### Point defects in crystals that contain nitrogen: change in volume per atom, distance to the site's neighbours and substitution energy

For this table we took 9 point defects in crystals that contain nitrogen and ran PBE calculations in VASP 6.6.1 to get their change in volume per atom, distance to the site's neighbours and substitution energy.

```
crystal,crystal structure,defect,change in volume (%),mean distance to neighbours (Å),substitution energy (eV)
ZnGeN2,P3m1,"C-doped, cell of 36 atoms",0.28,1.94,2.63
Hf3N2,R-3m,"Zr-doped, cell of 35 atoms",0.23,2.32,0.07
TaNbN2,Imm2,"Zr-doped, cell of 36 atoms",0.63,2.28,-0.24
ScAlN2,Cm,"Ti-doped, cell of 24 atoms",-1.43,1.98,1.19
InN,zinc blende,"S-doped, cell of 32 atoms",3.58,2.54,-0.80
Al5GaN6,P31m,"C-doped, cell of 36 atoms",0.96,1.97,4.45
MgSnN2,P-6m2,"S-doped, cell of 32 atoms",4.81,2.44,-0.45
SiGe5N8,R-3m,"C-doped, cell of 28 atoms",0.96,1.98,2.94
ScN,rock salt,"Al-doped, cell of 32 atoms",-1.41,2.19,2.27
```

C-doped Al5GaN6 stood out with the highest substitution energy of the set, 4.45 eV, and S-doped InN with the lowest substitution energy, -0.80 eV. On the whole, substitution energy and distance to the site's neighbours pulled in opposite directions here. Where the substitution energy was higher, the distance to the site's neighbours was mostly smaller. Zr-doped Hf3N2 and Zr-doped TaNbN2 were among the cases that broke the trend. With 0.07 eV, Zr-doped Hf3N2 had a substitution energy that was higher than the -0.24 eV of Zr-doped TaNbN2, and still its distance to the site's neighbours of 2.32 Å was larger than the 2.28 Å of Zr-doped TaNbN2.